The table gives the Grüneisen parameter and basal-plane lattice thermal conductivity at 300 K of 7 crystals of space group I4_1/amd, all of which I computed at the PBEsol level using VASP.

| crystal | Grüneisen parameter at 300 K | basal-plane lattice thermal conductivity at 300 K (W/(m K)) |
|---|---|---|
| Si2Sn | 1.43 | 42.09 |
| LuPO4 | 0.86 | 13.29 |
| ZrO2 | 0.29 | 14.04 |
| YVO4 | 0.67 | 7.39 |
| GeO2 | 0.89 | 32.44 |
| ZrSiO4 | 0.70 | 19.21 |
| SiGe2 | 0.66 | 59.23 |

In terms of basal-plane lattice thermal conductivity at 300 K, SiGe2 (59.23 W/(m K)) and YVO4 (7.39 W/(m K)) mark the two ends of the set. Sorting the crystals by Grüneisen parameter reveals no clear pattern in the basal-plane lattice thermal conductivity at 300 K. Although the Grüneisen parameter of YVO4 (0.67) is close to that of SiGe2 (0.66), their basal-plane lattice thermal conductivities at 300 K differ markedly, at 7.39 W/(m K) and 59.23 W/(m K).